We report the volume per atom and density of 10 crystals that contain yttrium, calculated at the PBE level with GPAW. No calculation enters the mean atomic mass, which is fixed by the formula.

```
crystal     structure  volume per atom (Å³)  mean atomic mass (u)  density (g/cm³)
Y2TiGe2        P4/mbm                 21.87                  74.2             5.63
YMn6Ge4Sn2      P-6m2                 15.71                  72.8             7.69
NaYF4            R-3m                 14.32                  31.3             3.63
Y2O3             R-3c                 14.67                  45.2             5.11
Y2TeO2         I4/mmm                 19.30                  67.5             5.81
YPt2Si2        P4/nmm                 17.47                 107.0            10.17
YScAl2N4         P3m1                 13.44                  30.5             3.76
Y2AgGe2        P4/mbm                 21.87                  86.2             6.54
Y2Ti2O7         Fd-3m                 11.89                  35.0             4.89
LaYRu4P4         C2/m                 16.45                  75.6             7.63
```

The highest density in the table belongs to YPt2Si2 (10.17 g/cm³), the lowest to NaYF4 (3.63 g/cm³). A higher density mostly goes with a higher mean atomic mass, though not in every case. For YMn6Ge4Sn2 and Y2AgGe2, the trend is reversed: 7.69 g/cm³ against 6.54 g/cm³ in density, but 72.8 u against 86.2 u in mean atomic mass, so the mean atomic mass of YMn6Ge4Sn2 is lower. More room per atom explains why Y2AgGe2 is less dense than YMn6Ge4Sn2 although its atoms are heavier. Its volume per atom is 21.87 Å³, compared with 15.71 Å³, and density is mean atomic mass over volume per atom.